For 11 crystals that contain oxygen, formation energy, band gap on the k-point mesh and volume per atom were computed at the PBE+U level with VASP, as listed below. Zero stands for any gap under 0.1 eV. The mean atomic mass is derived from the composition alone, not from the calculations.

| crystal | structure | formation energy (eV/atom) | gap on the k-point mesh (eV) | volume per atom (Å³) | mean atomic mass (u) |
|---|---|---|---|---|---|
| Cr2CuO4 | spinel | -1.93 | 0.00 | 10.79 | 33.1 |
| V2Cd2PbO8 | R-3m | -1.92 | 1.41 | 13.81 | 50.9 |
| V7NiO12F4 | Cm | -2.53 | 0.85 | 10.92 | 28.5 |
| RbV8O16 | P-1 | -2.48 | 0.27 | 12.28 | 30.0 |
| Na2Li2MnO4 | Cmcm | -1.80 | 0.51 | 12.60 | 19.9 |
| BaCr2P2O8 | P1 | -2.77 | 2.98 | 15.35 | 33.2 |
| SrCo7O9 | P4/mmm | -1.20 | 0.00 | 10.59 | 37.9 |
| Mn2Ga2O5 | Ima2 | -2.07 | 1.07 | 11.40 | 36.6 |
| MgMnO3 | R-3 | -2.38 | 2.05 | 10.06 | 25.4 |
| Ba2VCoO6 | P-3m1 | -2.54 | 2.08 | 13.82 | 48.1 |
| Li4AlNi3O8 | R-3m | -1.89 | 0.00 | 8.59 | 22.4 |

A higher formation energy tends to go with a smaller band gap on the k-point mesh in this set. The trend breaks for V2Cd2PbO8 and RbV8O16. Although the formation energy of V2Cd2PbO8 is higher, at -1.92 eV/atom against -2.48 eV/atom, its band gap on the k-point mesh of 1.41 eV is larger than the 0.27 eV of RbV8O16.

Na2Li2MnO4 and Cr2CuO4 also go against the tendency. The formation energy of Na2Li2MnO4 is higher, -1.80 eV/atom compared with -1.93 eV/atom, while the band gap on the k-point mesh of Na2Li2MnO4 is larger, 0.51 eV compared with 0.00 eV for Cr2CuO4. With formation energies of -2.53 eV/atom and -2.54 eV/atom, V7NiO12F4 and Ba2VCoO6 are almost equal in formation energy, while their band gaps on the k-point mesh of 0.85 eV and 2.08 eV differ clearly.

Some of these crystals exist only on paper, and calculations of this kind do not show which of them can be made.